Table of density, mean nearest-neighbour distance and formation energy for crystals that contain gallium

The table lists the density, mean nearest-neighbour distance and formation energy of 9 crystals that contain gallium, as calculated with PET-OMAD-S in UPET.

| crystal | density (g/cm³) | mean nearest-neighbour distance (Å) | formation energy (eV/atom) |
|---|---|---|---|
| Sc2AlGaB2N6 (Cm) | 3.97 | 1.7268 | −1.0844 |
| Al2GaInN4 (Aem2) | 5.17 | 1.9306 | −0.8583 |
| SrZnGaPt (R3m) | 7.82 | 2.6917 | −0.6069 |
| LuGaSn (Imma) | 9.10 | 2.8498 | −0.4220 |
| Al2GaIn2As3P2 (Pm) | 4.46 | 2.4425 | −0.3224 |
| AlGa2SbP2 (I-4m2) | 4.26 | 2.4245 | −0.3147 |
| Al3Ga3Sb5P (Cm) | 4.73 | 2.5549 | −0.1463 |
| AlGa3Sb4 (R3m) | 5.24 | 2.6468 | −0.1216 |
| Al4GaIn5Sb10 (Pm) | 5.16 | 2.7046 | −0.0834 |

Of all crystals listed, LuGaSn has the highest density (9.10 g/cm³), while Sc2AlGaB2N6 has the lowest (3.97 g/cm³). The table shows a tendency for the density to be higher in crystals whose mean nearest-neighbour distance is larger. The tendency does not hold for every pair. For Al2GaIn2As3P2, the mean nearest-neighbour distance is larger than for Al2GaInN4 (2.4425 Å and 1.9306 Å), but the density is lower (4.46 g/cm³ and 5.17 g/cm³). Similarly, Al4GaIn5Sb10 and AlGa3Sb4 do not conform. The mean nearest-neighbour distance of Al4GaIn5Sb10, 2.7046 Å, is larger than the 2.6468 Å of AlGa3Sb4. Even so, the density of Al4GaIn5Sb10 (5.16 g/cm³) is lower than that of AlGa3Sb4 (5.24 g/cm³). For the 3 crystals that contain phosphorus, the density averages 4.48 g/cm³. The other crystals average 6.08 g/cm³. It should be borne in mind that such calculations do not establish whether every one of these crystals can be made. Some are known only on paper.